## On the elastic constant C11 and maximum zone-centre phonon frequency without LO shift of crystals of space group P-4m2

We calculated the elastic constant C11 and maximum zone-centre phonon frequency without LO shift of 10 crystals of space group P-4m2 with PBEsol, running Quantum ESPRESSO 7.5, and the values are set out in the table below.

| crystal | C11 (GPa) | max. phonon at Γ, no LO shift (cm⁻¹) |
|---|---|---|
| HgZnTe2 | 73.40 | 174.39 |
| GaInAs2 | 110.78 | 238.70 |
| Ga2AsN | 158.29 | 454.61 |
| Si7Sn | 164.16 | 486.51 |
| Si3Ge | 175.61 | 487.53 |
| ScInN2 | 232.51 | 588.82 |
| YAlN2 | 242.76 | 608.21 |
| ScGaN2 | 278.57 | 641.63 |
| ScAlN2 | 296.52 | 656.17 |
| InB3P4 | 234.65 | 729.45 |

The maximum zone-centre phonon frequency without LO shift and the elastic constant C11 went largely together: a higher maximum zone-centre phonon frequency without LO shift usually came with a higher elastic constant C11. This did not hold for InB3P4 and ScGaN2. The maximum zone-centre phonon frequency without LO shift of InB3P4 was higher (729.45 cm⁻¹ against 641.63 cm⁻¹), while its elastic constant C11 was lower (234.65 GPa against 278.57 GPa). Of all the crystals listed, InB3P4 had the highest maximum zone-centre phonon frequency without LO shift and HgZnTe2 the lowest. Averaged over the 3 crystals that contain scandium, the maximum zone-centre phonon frequency without LO shift came to 628.87 cm⁻¹, against 454.20 cm⁻¹ for the remaining crystals.